## Computed elastic constant C11, Poisson's ratio, shear modulus and mean nearest-neighbour distance for a set of crystals that contain calcium

The following table contains the calculated elastic constant C11, Poisson's ratio, shear modulus and mean nearest-neighbour distance for 6 crystals that contain calcium. All values were obtained with optB88-vdW in CP2K.

```
crystal,structure,C11 (GPa),Poisson's ratio,shear modulus (GPa),mean nearest-neighbour distance (Å)
SrCa3,Cu3Au type,19.8,0.304,7,3.9803
CaCdAu2,Heusler,81.3,0.379,18,3.0329
SrCa2As2,P-3m1,71.2,0.261,22,2.9903
CaS,rock salt,136.7,0.215,43,2.8499
CaSnO3,cubic perovskite,278.6,0.246,85,2.2037
CaTiO3,cubic perovskite,348.7,0.255,107,2.0987
```

When the crystals were compared pairwise, the one with the larger mean nearest-neighbour distance usually also had the higher Poisson's ratio. The trend was broken by CaS and CaTiO3: although the mean nearest-neighbour distance was larger for CaS (2.8499 Å) than for CaTiO3 (2.0987 Å), the Poisson's ratio of CaS was lower, at 0.215 against 0.255. The Poisson's ratio was highest for CaCdAu2 (0.379) and lowest for CaS (0.215).